# Results for estimated Vickers hardness and mean nearest-neighbour distance of crystals that contain aluminium

For 7 crystals that contain aluminium, the estimated Vickers hardness and mean nearest-neighbour distance were calculated with r2SCAN using GPAW 26.7.0, and the values are given below.

| crystal | estimated Vickers hardness (GPa) | mean nearest-neighbour distance (Å) |
|---|---|---|
| AlGaInSb3 (P3m1) | 4.38 | 2.68 |
| AlGaSbAs (Pmm2) | 5.84 | 2.53 |
| AlIn2As3 (I-4m2) | 5.08 | 2.55 |
| GaAlAs2 (R3m) | 6.92 | 2.46 |
| AlSb (zinc blende) | 4.92 | 2.67 |
| Al4SbAs3 (P-43m) | 6.20 | 2.50 |
| AlIn2P3 (I-4m2) | 5.92 | 2.47 |

- Of all entries, GaAlAs2 has the highest estimated Vickers hardness, at 6.92 GPa, while AlGaInSb3 has the lowest, at 4.38 GPa.
- Crystals with a larger mean nearest-neighbour distance tend to have a lower estimated Vickers hardness.
- An exception is found in Al4SbAs3 and AlIn2P3: the mean nearest-neighbour distance of Al4SbAs3 is larger (2.50 Å against 2.47 Å), yet its estimated Vickers hardness is higher (6.20 GPa against 5.92 GPa).
- For the 4 entries that contain arsenic, the mean estimated Vickers hardness comes to 6.01 GPa. The other entries give a mean of 5.07 GPa.